## Table of computed minimum optical phonon frequency and formation energy for crystals that contain lead

Below we give the minimum optical phonon frequency and formation energy for 9 crystals that contain lead, as calculated with PET-OMAD-S in UPET.

```
crystal     structure  min. optical phonon at Γ (cm⁻¹)  formation energy (eV/atom)
MgPb4Se2S3         Cm                               39                     -0.6865
CdSnPb3S5        I4mm                              -60                     -0.5170
Ca4Li2PbBi       R-3m                               50                     -0.4864
ZnSnPbS3         I4mm                             -133                     -0.4820
ZnPb3Se4         P3m1                              -32                     -0.3731
Tl2PbSe3         C2/m                               24                     -0.3367
AgSn2Pb2         Ccc2                               17                      0.0330
Si3SnPbC3        P3m1                               24                      0.4085
Re2Pb          I4/mmm                               44                      0.5992
```

The table spans minimum optical phonon frequency values between -133 cm⁻¹, for ZnSnPbS3, and 50 cm⁻¹, for Ca4Li2PbBi. No systematic connection between minimum optical phonon frequency and formation energy appears in these data. Averaged over the 3 crystals that contain sulfur, the minimum optical phonon frequency is -51 cm⁻¹. The other crystals give a mean of 21 cm⁻¹. A minus sign in front of a frequency marks it as imaginary. Such a mode means that the crystal is unstable in the structure listed.